## Calculated formation energy, volume per atom and density for crystals that contain palladium

Calculations with SevenNet-0 in SevenNet 0.13.0 gave the formation energy, volume per atom and density of 12 crystals that contain palladium, which are collected in the table. The column for mean atomic mass is obtained from the formula of each crystal and not from the calculations.

| crystal | formation energy (eV/atom) | volume per atom (Å³) | density (g/cm³) | mean atomic mass (u) |
|---|---|---|---|---|
| PdRh (P4/mmm) | 0.081 | 14.8 | 11.71 | 104.7 |
| FeCoNiPd (Pmmm) | 0.032 | 12.3 | 9.47 | 70.0 |
| Fe3Pd (Cu3Au type) | -0.034 | 13.0 | 8.75 | 68.5 |
| Fe5Co2Pd2Pt (Amm2) | -0.045 | 13.1 | 10.19 | 80.5 |
| TiPd3Si8 (Pm-3m) | -0.223 | 16.8 | 4.89 | 49.3 |
| PdGe (CsCl type) | -0.342 | 16.0 | 9.28 | 89.5 |
| NbPd3 (I4/mmm) | -0.428 | 15.8 | 10.86 | 103.0 |
| TaPd3 (P6_3/mmc) | -0.487 | 15.6 | 13.30 | 125.1 |
| Ni3Pd2PtIr2Si4 (Pm) | -0.612 | 13.3 | 11.27 | 90.1 |
| EuPdPtAs2 (P4/nmm) | -0.796 | 20.0 | 10.00 | 120.7 |
| CaPd2Si2 (I4/mmm) | -0.807 | 17.7 | 5.79 | 61.8 |
| Cs2HgPdICl5 (I4mm) | -1.184 | 35.0 | 4.17 | 87.7 |

In general, the volume per atom is smaller where the formation energy is higher. One departure from this concerns TiPd3Si8 and Ni3Pd2PtIr2Si4. Although the formation energy of TiPd3Si8 is higher, at -0.223 eV/atom against -0.612 eV/atom, its volume per atom is larger, at 16.8 Å³ against 13.3 Å³.